# Crystals of space group R-3: mean nearest-neighbour distance and density

For 12 crystals of space group R-3, the table gives the mean nearest-neighbour distance and density as calculated with CHGNet 0.3.0 in the chgnet package. The mean atomic mass follows from the chemical formula alone and did not need any calculation.

<table>
<tr><th>crystal</th><th>mean nearest-neighbour distance (Å)</th><th>density (g/cm³)</th><th>mean atomic mass (u)</th></tr>
<tr><td>Ba2TaBiO6</td><td>2.2031</td><td>7.750</td><td>76</td></tr>
<tr><td>Ba2LaTaO6</td><td>2.2092</td><td>6.903</td><td>69</td></tr>
<tr><td>Li2TaSbO6</td><td>2.0032</td><td>6.294</td><td>41</td></tr>
<tr><td>La2ScAlO6</td><td>2.0463</td><td>6.004</td><td>45</td></tr>
<tr><td>ZnGeO3</td><td>1.9204</td><td>5.973</td><td>37</td></tr>
<tr><td>Si3GeO8</td><td>1.8215</td><td>5.001</td><td>24</td></tr>
<tr><td>Ca3WO6</td><td>2.0675</td><td>4.603</td><td>40</td></tr>
<tr><td>Al3GaO6</td><td>1.8788</td><td>4.238</td><td>25</td></tr>
<tr><td>LiTi8O13</td><td>1.9838</td><td>4.056</td><td>27</td></tr>
<tr><td>C</td><td>1.5003</td><td>3.474</td><td>12</td></tr>
<tr><td>MgMoF6</td><td>2.0052</td><td>3.344</td><td>29</td></tr>
<tr><td>Li8VO6</td><td>1.9464</td><td>2.640</td><td>13</td></tr>
</table>

- On the whole, the mean atomic mass is higher where the mean nearest-neighbour distance is larger.
- The tendency does not hold for LiTi8O13 and ZnGeO3: LiTi8O13 has the larger mean nearest-neighbour distance, 1.9838 Å against 1.9204 Å, but a lower mean atomic mass, 27 u against 37 u.
- A second exception involves Li8VO6 and Al3GaO6. Li8VO6 has the larger mean nearest-neighbour distance (1.9464 Å against 1.8788 Å), yet its mean atomic mass of 13 u is lower than the 25 u found for Al3GaO6.
- Ba2LaTaO6 has the largest mean nearest-neighbour distance in the table, 2.2092 Å, and C the smallest, 1.5003 Å.